# A look at the Fermi velocity and maximum atomic spin moment of crystals that contain manganese

Using FLEUR MaX-R8.1 and revPBE, I worked out the Fermi velocity and maximum atomic spin moment of 13 crystals that contain manganese. The results are gathered in the table. The atomic positions and cells had been relaxed with PBEsol before I ran these calculations. Unlike the other values, the mean atomic mass comes straight from the chemical formula.

```
crystal,mean atomic mass (u),mean Fermi velocity (×10⁵ m/s),max. spin moment of an atom (μB)
MnAlFePt (F-43m),83.2,1.544,2.93
Mn3Ge (Cu3Au type),59.4,1.964,1.70
MnGaCo2 (Heusler),60.6,1.970,2.63
MnCoPdPt (Pmmm),103.8,2.808,3.40
MnFeNiPt (Pmmm),91.1,2.894,2.76
Mn3Ga (I4/mmm),58.6,2.963,2.65
MnZn (CsCl type),60.2,3.153,2.81
MnNi (CsCl type),56.8,3.484,3.43
MnPt3 (Cu3Au type),160.0,4.228,3.77
MnCoTe (half-Heusler),80.5,4.765,3.34
MnAlFeAu (F-43m),83.7,4.895,3.12
MnCo2Sb (Heusler),73.6,5.008,3.38
MnAu2 (I4/mmm),149.6,8.259,3.89
```

I see a general tendency for the maximum atomic spin moment to be larger when the Fermi velocity is higher. It is a tendency, not a law. The tendency does not hold for Mn3Ga compared with MnAlFePt. Although the Fermi velocity of Mn3Ga is higher (2.963 ×10⁵ m/s against 1.544 ×10⁵ m/s), its maximum atomic spin moment, 2.65 μB, is smaller than the 2.93 μB of MnAlFePt. MnAu2 has the largest maximum atomic spin moment here (3.89 μB), while Mn3Ge sits at the other end with 1.70 μB.